Table of volume per atom and formation energy: crystals that contain gallium

For 13 crystals that contain gallium, the following table gives the volume per atom and formation energy. All values were calculated with rSCAN, using GPAW.

| crystal | structure | volume per atom (Å³) | formation energy (eV/atom) |
|---|---|---|---|
| GaSbAs2 | R3m | 29.863 | -0.04 |
| Ga4TeSeS2 | Pm | 26.172 | -0.58 |
| GaInAs2 | R3m | 25.602 | -0.40 |
| ZnAlGaSiAs4 | I-4 | 22.177 | -0.41 |
| Ga2AsP | Cm | 21.680 | -0.48 |
| GaP | wurtzite | 20.541 | -0.51 |
| Sc6Ga2O | Fm-3m | 18.540 | -1.06 |
| Ga2Pt | antifluorite | 17.369 | -0.64 |
| Ga2CS | P3m1 | 16.270 | -0.15 |
| YAl2GaN4 | P3m1 | 12.441 | -1.22 |
| LuGaO3 | P6_3/mmc | 12.035 | -2.97 |
| LaGaO3 | cubic perovskite | 11.837 | -2.92 |
| LaYGa2O6 | R32 | 11.511 | -2.95 |

Looking down the column for formation energy, we find the highest value for GaSbAs2 (-0.04 eV/atom) and the lowest for LuGaO3 (-2.97 eV/atom). By and large, formation energy and volume per atom rise together in this table, with a higher formation energy usually meaning a larger volume per atom. The tendency has exceptions. One is Ga2CS, which has a higher formation energy than Ga4TeSeS2 (-0.15 eV/atom against -0.58 eV/atom) but a volume per atom of 16.270 Å³, smaller than the 26.172 Å³ of Ga4TeSeS2. If we separate the 4 crystals that contain oxygen from the rest, we find a mean formation energy of -2.48 eV/atom for them and of -0.49 eV/atom for the others.

The calculations leave open whether each of these crystals can be made, and some of them have so far existed only on paper.